Maximum zone-centre phonon frequency without LO shift, effective electron mass, effective hole mass and volume per atom across crystals of three elements

The table lists maximum zone-centre phonon frequency without LO shift, effective electron mass, effective hole mass and volume per atom for 13 crystals of three elements, all computed with LDA in SIESTA.

| crystal | structure | max. phonon at Γ, no LO shift (cm⁻¹) | electron mass (mₑ) | hole mass (mₑ) | volume per atom (Å³) |
|---|---|---|---|---|---|
| Li2PdH4 | I4/mmm | 1928 | 0.313 | 1.1 | 8.69 |
| Li5SbO5 | C2/m | 679 | 0.564 | 1.4 | 9.64 |
| ZrGeO4 | Cmmm | 799 | 0.358 | 1.6 | 11.02 |
| ScNbO4 | Cmmm | 820 | 0.792 | 2.0 | 11.51 |
| GeSb2O6 | P-31m | 607 | 0.524 | 0.7 | 12.97 |
| YGaN2 | P-4m2 | 614 | 0.238 | 1.3 | 14.23 |
| ZrPtGe | half-Heusler | 217 | 1.100 | 0.4 | 18.93 |
| Na3AsS3 | R3c | 346 | 0.947 | 1.3 | 20.35 |
| Al4As3P | R3m | 442 | 0.312 | 0.3 | 22.05 |
| GaInS2 | R3m | 335 | 0.139 | 0.3 | 22.67 |
| ScCuSe2 | I-42d | 298 | 0.945 | 1.3 | 23.19 |
| ZnCdTe2 | P-4m2 | 184 | 0.068 | 0.2 | 30.64 |
| Sr2IBr3 | P-6m2 | 193 | 0.406 | 2.6 | 44.87 |

The maximum zone-centre phonon frequency without LO shift and the volume per atom tend to move in opposite directions: higher maximum zone-centre phonon frequency without LO shift, smaller volume per atom. An exception: ScNbO4 has a higher maximum zone-centre phonon frequency without LO shift than Li5SbO5 (820 cm⁻¹, 679 cm⁻¹), and still its volume per atom is larger (11.51 Å³, 9.64 Å³). ZrPtGe and Al4As3P go against the trend too. The maximum zone-centre phonon frequency without LO shift is higher for Al4As3P (442 cm⁻¹ against 217 cm⁻¹), but the volume per atom of Al4As3P is larger (22.05 Å³ against 18.93 Å³). Li2PdH4 tops the table in maximum zone-centre phonon frequency without LO shift with 1928 cm⁻¹, while ZnCdTe2 sits at the bottom with 184 cm⁻¹. LDA tends to underestimate volumes slightly, so the densities here are likely slightly high.